# Results for films with (11-20) faces: band gap and ionisation energy

For each of 11 films with (11-20) faces, the table gives the band gap and ionisation energy as calculated with PBEsol in CP2K. For the structures, I used the result of a relaxation with r2SCAN done before these runs.

| crystal | crystal structure | film | band gap (eV) | ionisation energy (eV) |
|---|---|---|---|---|
| BaSrO2(11-20) | P-6m2 | 5.5 Å | 0.93 | 2.24 |
| ScGaN2(11-20) | P3m1 | 5.0 Å | 1.50 | 4.41 |
| TiO2(11-20) | P6_222 | 9.5 Å | 2.95 | 7.25 |
| SrCaCu2P2(11-20) | P-3m1 | 4.0 Å | 0.87 | 3.54 |
| Ca2SF2(11-20) | P-3m1 | 9.7 Å | 3.06 | 4.65 |
| Ga2BSbAs2(11-20) | P3m1 | 3.9 Å | 1.27 | 5.17 |
| Al2PN(11-20) | R3m | 3.5 Å | 2.67 | 6.09 |
| LiNbO3(11-20) | R3c | 7.7 Å | 2.90 | 7.29 |
| Al5As3P2(11-20) | R3m | 7.9 Å | 1.20 | 5.62 |
| Ga3In2As4P(11-20) | R3m | 8.2 Å | 1.03 | 4.98 |
| HfSiC2(11-20) | R3m | 9.9 Å | 0.80 | 3.75 |

At the top of the ionisation energy range is LiNbO3(11-20) with 7.29 eV, and at the bottom is BaSrO2(11-20) with 2.24 eV. Crystals with a higher ionisation energy mostly have a larger band gap as well. The tendency does not hold for Al2PN(11-20) and Ca2SF2(11-20). With 6.09 eV against 4.65 eV, Al2PN(11-20) has the higher ionisation energy, but its band gap, 2.67 eV, is smaller than that of Ca2SF2(11-20), 3.06 eV. Comparing Al5As3P2(11-20) with ScGaN2(11-20) gives another exception, since for Al5As3P2(11-20) a higher ionisation energy (5.62 eV against 4.41 eV) comes together with a band gap that is smaller (1.20 eV against 1.50 eV).